## Results for point defects in crystals that contain nitrogen: maximum shift of a host atom, gap between filled and empty levels and defect formation energy

For 10 point defects in crystals that contain nitrogen, the maximum shift of a host atom, gap between filled and empty levels and defect formation energy were calculated with PBEsol using VASP and are given below.

```
crystal    crystal structure                                             defect  max. shift of a host atom (Å)  gap between filled and empty levels (eV)  defect formation energy (eV)
ScGaIn4N6               C2/m                   N interstitial, cell of 25 atoms                           0.72                                     0.000                           2.3
GaAl3N4                   Pm                   N interstitial, cell of 33 atoms                           0.64                                     0.325                           4.4
Hf3N4                  Fd-3m                  Hf interstitial, cell of 29 atoms                           0.53                                     0.000                           7.1
AlGa2PN2                  Cm          N vacancy (site 4 of 4), cell of 23 atoms                           0.42                                     0.000                           2.6
GaInN2                    Cm         Ga vacancy (site 1 of 3), cell of 35 atoms                           0.33                                     0.000                           7.4
B2PN                      Cm          B vacancy (site 2 of 6), cell of 23 atoms                           0.21                                     0.000                           1.9
Al4GaInN6               P3m1  In-on-Al antisite (site 1 of 4), cell of 36 atoms                           0.21                                     1.456                           3.1
Ga5InN6                   Cm  In-on-Ga antisite (site 5 of 5), cell of 36 atoms                           0.17                                     1.182                           1.6
Si2GeN4               P2_1/m                Si-on-Ge antisite, cell of 28 atoms                           0.08                                     3.666                          −2.4
YSc2In2N5                R3m  Sc-on-In antisite (site 1 of 2), cell of 30 atoms                           0.07                                     0.762                          −4.1
```

Crystals with a larger maximum shift of a host atom tend to have a smaller gap between filled and empty levels. Compared with the Ga vacancy in GaInN2, the N interstitial in GaAl3N4 has a larger maximum shift of a host atom, 0.64 Å against 0.33 Å, and nevertheless a larger gap between filled and empty levels, 0.325 eV against 0.000 eV. Likewise, the In-on-Al antisite in Al4GaInN6 combines a larger maximum shift of a host atom than the Sc-on-In antisite in YSc2In2N5 (0.21 Å vs. 0.07 Å) with a larger gap between filled and empty levels (1.456 eV vs. 0.762 eV).

All defects are neutral, and their energies refer to atoms exchanged with the pure elements.